## Tin-doped crystals: maximum gap near the Fermi level and distance to the site's neighbours

The table lists the maximum gap near the Fermi level and distance to the site's neighbours of 11 tin-doped crystals, calculated with HSE06 in the unnamed code.

```
crystal,crystal structure,defect,max. gap near the Fermi level (eV),mean distance to neighbours (Å)
ZnO,wurtzite,"Sn-doped, cell of 36 atoms",1.59,2.19
SiS2,I-42d,"Sn-doped, cell of 48 atoms",3.95,2.40
Sc2Se3,R-3,"Sn-doped, cell of 40 atoms",0.70,2.81
ZnTe,zinc blende,"Sn-doped, cell of 32 atoms",1.16,3.03
ZnS,zinc blende,"Sn-doped, cell of 32 atoms",1.89,2.72
GeS2,Fdd2,"Sn-doped, cell of 36 atoms",3.54,2.40
In2GeTe,I-42d,"Sn-doped, cell of 32 atoms",0.35,2.76
Ti3PbO7,P2_1/m,"Sn-doped, cell of 44 atoms",2.70,2.41
Si2N2O,Cmc2_1,"Sn-doped, cell of 40 atoms",5.62,1.96
Pb3O4,Pbam,"Sn-doped, cell of 28 atoms",2.00,2.10
WSi2,P6_222,"Sn-doped, cell of 27 atoms",0.33,2.70
```

Among these crystals, the maximum gap near the Fermi level is largest for Sn-doped Si2N2O (5.62 eV) and smallest for Sn-doped WSi2 (0.33 eV). The distance to the site's neighbours and the maximum gap near the Fermi level tend to move in opposite directions: a larger distance to the site's neighbours usually goes with a smaller maximum gap near the Fermi level. Compared with Sn-doped WSi2, Sn-doped ZnTe has a larger distance to the site's neighbours (3.03 Å against 2.70 Å) but a larger maximum gap near the Fermi level (1.16 eV against 0.33 eV), which runs against the trend. The 3 crystals that contain silicon have a mean maximum gap near the Fermi level of 3.30 eV, while the others have one of 1.74 eV.